For 11 crystals of space group P4/mmm that contain indium, I calculated the formation energy, volume per atom and density with PBEsol in SIESTA, and the results are in the table below. Unlike the other columns, the mean atomic mass is simply worked out from the formula.

```
crystal	mean atomic mass (u)	formation energy (eV/atom)	volume per atom (Å³)	density (g/cm³)
LiInO2	38	-1.4723	10.41	6.1
InCu6Sn	77	0.0493	13.75	9.3
InAu	156	-0.1246	20.11	12.9
Ga5InN6	46	-0.2411	10.20	7.4
InTlSeS	108	-0.4008	24.55	7.3
AlIn	71	0.1491	21.23	5.5
ZnIn2SiO6	42	-1.5382	10.31	6.8
VInPb2O6	68	-1.6409	13.06	8.6
InAlN2	42	-0.5014	10.87	6.5
In5Ag	114	0.0061	23.95	7.9
LuYIn6	119	-0.4362	23.54	8.4
```

InTlSeS has the largest volume per atom in the table, at 24.55 Å³, and Ga5InN6 the smallest, at 10.20 Å³. Where the volume per atom is larger, the mean atomic mass tends to be higher too. InTlSeS doesn't follow this. Its volume per atom is larger than that of InAu (24.55 Å³ against 20.11 Å³), yet its mean atomic mass, 108 u, is lower than the 156 u of InAu. Another case is LiInO2, which has a larger volume per atom than Ga5InN6 (10.41 Å³ vs. 10.20 Å³) and still ends up with a lower mean atomic mass: 38 u, compared with 46 u for Ga5InN6. The 3 crystals that contain oxygen have a mean volume per atom of 11.26 Å³, and the others one of 18.52 Å³.